Band gap, mean nearest-neighbour distance and formation energy in a set of crystals that contain calcium

For 14 crystals that contain calcium, the band gap, mean nearest-neighbour distance and formation energy given below were calculated with PBE+D4 using CP2K 2026.2. The mean atomic mass was obtained from the chemical formula rather than from the calculations.

| crystal | mean atomic mass (u) | band gap (eV) | mean nearest-neighbour distance (Å) | formation energy (eV/atom) |
|---|---|---|---|---|
| CaZn5 (F-43m) | 61.16 | 0.000 | 2.80 | -0.0737 |
| CaAg2H2Cl2 (P4/mmm) | 46.96 | 0.000 | 2.33 | -0.3838 |
| SrCaSbI (P4/mmm) | 94.09 | 0.000 | 3.18 | -1.3592 |
| CaAgO2 (Cmme) | 44.99 | 0.000 | 2.23 | -1.6125 |
| NaCaAlAs2 (Pmmm) | 47.98 | 0.000 | 2.75 | -0.0435 |
| CaIn2BiP (P6_3mc) | 101.93 | 0.000 | 2.83 | -0.3813 |
| BaCa2BiN (P4/mmm) | 88.09 | 0.000 | 2.77 | -0.8677 |
| CaLiO2 (P4/mmm) | 19.75 | 0.000 | 2.05 | -2.0183 |
| NaCaO2 (P4/mmm) | 23.77 | 0.000 | 2.39 | -1.8500 |
| CaGa5 (F-43m) | 64.78 | 0.000 | 2.91 | -0.1570 |
| Ba2CaBiN (P4/mmm) | 107.55 | 0.000 | 2.87 | -0.8234 |
| Ca4Cd4AsP3Cl4 (P-6m2) | 57.47 | 0.276 | 2.66 | -1.0920 |
| Ca3BiN (Pm-3m) | 68.64 | 0.286 | 2.65 | -1.0361 |
| Cs2CaH2Cl2 (P4/mmm) | 54.12 | 3.812 | 2.78 | -1.3565 |

The largest mean nearest-neighbour distance belongs to SrCaSbI, at 3.18 Å. The smallest belongs to CaLiO2, at 2.05 Å. Crystals with a higher mean atomic mass mostly have a larger mean nearest-neighbour distance as well. For Ca3BiN and Cs2CaH2Cl2, the mean atomic mass is 68.64 u and 54.12 u, and the mean nearest-neighbour distance is 2.65 Å and 2.78 Å. Here the crystal with the higher mean atomic mass has the smaller mean nearest-neighbour distance, against the tendency.